So we have 7 point defects in crystals that contain silicon. For each, the table shows the gap between filled and empty levels, defect formation energy and maximum atomic spin moment, calculated with PBE. The code was Quantum ESPRESSO.

| crystal | crystal structure | defect | gap between filled and empty levels (eV) | defect formation energy (eV) | max. spin moment of an atom (μB) |
|---|---|---|---|---|---|
| Zr2SiGeO8 | I-4 | Zr vacancy (site 1 of 2), cell of 23 atoms | 0.023 | 16.5 | 0.5 |
| TiSiO4 | P-6m2 | Si vacancy, cell of 35 atoms | 0.000 | 16.1 | 0.8 |
| SiO2 | Pbcn | Si vacancy, cell of 23 atoms | 0.000 | 13.0 | 0.4 |
| Si3Ge3N8 | R-3m | Si vacancy (6-fold site), cell of 27 atoms | 0.000 | 9.0 | 0.4 |
| Ni2SiO4 | spinel | Si vacancy, cell of 27 atoms | 0.039 | 7.3 | 1.4 |
| ZnSiN2 | R3m | N vacancy (next to 1 Si), cell of 27 atoms | 0.067 | 1.6 | 0.1 |
| Si3GeO8 | C2 | Li interstitial, cell of 25 atoms | 0.294 | -0.2 | 0.2 |

Now compare the defect formation energy with the gap between filled and empty levels. A higher defect formation energy mostly comes with a smaller gap between filled and empty levels. The trend isn't perfect. Compare the Zr vacancy in Zr2SiGeO8 with the Si vacancy in SiO2. Defect formation energy: 16.5 eV and 13.0 eV. Gap between filled and empty levels: 0.023 eV and 0.000 eV. So the Zr vacancy in Zr2SiGeO8 has the higher defect formation energy, but its gap between filled and empty levels is larger. Which crystal has the highest defect formation energy? That's the Zr vacancy in Zr2SiGeO8, at 16.5 eV. The lowest belongs to the Li interstitial in Si3GeO8, at -0.2 eV.